**Summary of calculated minimum direct gaps in crystals that contain nitrogen**

For 8 crystals that contain nitrogen, the table gives the minimum direct gaps. These are calculated values, obtained with PW91 in PySCF. The crystal structures were relaxed beforehand with PBE. The mean atomic mass is included for reference and follows from the formula, not from any calculation.

\begin{tabular}{lrr}
\hline
crystal & mean atomic mass (u) & minimum direct gap (eV) \\
\hline
WN2 (P6\_3/mmc) & 70.62 & 1.711 \\
GeSn5N8 (Pm) & 55.59 & 0.241 \\
YScInN3 (P3m1) & 48.45 & 2.048 \\
Sc2GaN3 (P-3m1) & 33.61 & 2.014 \\
GaAlN2 (P4/mmm) & 31.18 & 1.971 \\
Si3N4 (Fd-3m) & 20.04 & 3.369 \\
Si3N4 (I-43d) & 20.04 & 4.221 \\
LiNO3 (R-3c) & 13.79 & 3.388 \\
\hline
\end{tabular}

- Of all the crystals listed, Si3N4 (I-43d) has the largest minimum direct gap (4.221 eV) and GeSn5N8 the smallest (0.241 eV).
- As a rule, the minimum direct gap is smaller where the mean atomic mass is higher, with some exceptions.
- One exception is YScInN3, with a mean atomic mass of 48.45 u and a minimum direct gap of 2.048 eV, compared with GaAlN2, with a mean atomic mass of 31.18 u and a minimum direct gap of 1.971 eV. Its mean atomic mass is higher, but its minimum direct gap is larger.